# Table: maximum atomic spin moment and density of states near the Fermi level, point defects in crystals that contain manganese

For each of 11 point defects in crystals that contain manganese, the maximum atomic spin moment and density of states near the Fermi level were calculated with LDA, using CP2K, and are entered in the table. Before these runs the structures were relaxed with a different method, PBE.

| crystal | crystal structure | defect | max. spin moment of an atom (μB) | DOS within 0.4 eV of the Fermi level (states/eV per atom) |
|---|---|---|---|---|
| MnCdO2 | R-3m | Bi-doped, cell of 28 atoms | 4.7 | 0.1 |
| MnGa2S4 | – | Cu-doped, sheet, cell of 28 atoms | 4.1 | 0.3 |
| MnNiCu2As2 | P2_1/m | 25% Sb | 3.8 | 0.5 |
| KMn2As2 | I4/mmm | Cu-doped, cell of 25 atoms | 3.6 | 0.6 |
| MnIn2FeO6 | P-6m2 | In vacancy, cell of 29 atoms | 3.6 | 0.3 |
| MnSn2 | I4/mcm | 12.5% Mo | 3.1 | 0.7 |
| Mn6SnBi | P-6m2 | Mn vacancy (10-fold site), cell of 23 atoms | 3.1 | 1.1 |
| MnNiP | P-62m | Mn-on-Ni antisite, cell of 27 atoms | 2.8 | 0.6 |
| CaMnSi | P4/nmm | Ga-doped, cell of 24 atoms | 2.6 | 0.8 |
| Mn2Al2GaGe | P4mm | Ga vacancy, cell of 23 atoms | 2.5 | 0.5 |
| V2MnFe | P4/mmm | 25% Cr | 0.5 | 0.8 |

Most crystals with a higher density of states near the Fermi level have a smaller maximum atomic spin moment, but the trend is not strict. The trend fails for MnSn2 with 12.5% Mo and the Ga vacancy in Mn2Al2GaGe. Although the density of states near the Fermi level of MnSn2 with 12.5% Mo is higher (0.7 states/eV per atom, against 0.5 states/eV per atom), its maximum atomic spin moment is larger, at 3.1 μB against 2.5 μB. The highest density of states near the Fermi level in the table is that of the Mn vacancy in Mn6SnBi (1.1 states/eV per atom), the lowest that of Bi-doped MnCdO2 (0.1 states/eV per atom).